# Single layers: band gap and ionisation energy

Here we collect calculated values of the band gap and ionisation energy for 14 single layers. Every value comes from PBEsol calculations run in VASP.

| crystal | band gap (eV) | ionisation energy (eV) |
|---|---|---|
| ZrF2 | 1.559 | 4.3 |
| GeSn2S3 | 1.348 | 4.6 |
| HfPtSe4 | 0.164 | 5.1 |
| Zr3PtSe8 | 0.219 | 5.3 |
| Bi4Sb2Te4S5 | 0.528 | 5.4 |
| IrBr3 | 1.786 | 5.7 |
| In3Te2S | 1.748 | 5.7 |
| VReS4 | 1.326 | 5.7 |
| Al2Ga4Se5S | 2.221 | 6.0 |
| ZrHfSnSeS5 | 0.736 | 6.2 |
| Ge3Sb2O9 | 4.063 | 6.4 |
| CaHBr | 4.051 | 6.7 |
| HgCl2 | 2.520 | 7.5 |
| Mg3BrCl5 | 5.649 | 7.9 |

The highest ionisation energy in the table belongs to Mg3BrCl5, at 7.9 eV, and the lowest to ZrF2, at 4.3 eV. As a general trend, a crystal with a larger band gap tends to have a higher ionisation energy too. The trend does not hold for ZrF2 and Bi4Sb2Te4S5. Although the band gap of ZrF2 is larger (1.559 eV against 0.528 eV), its ionisation energy of 4.3 eV is lower than the 5.4 eV of Bi4Sb2Te4S5. The mean ionisation energy is 6.8 eV among the 3 crystals that contain bromine and 5.7 eV among those that do not.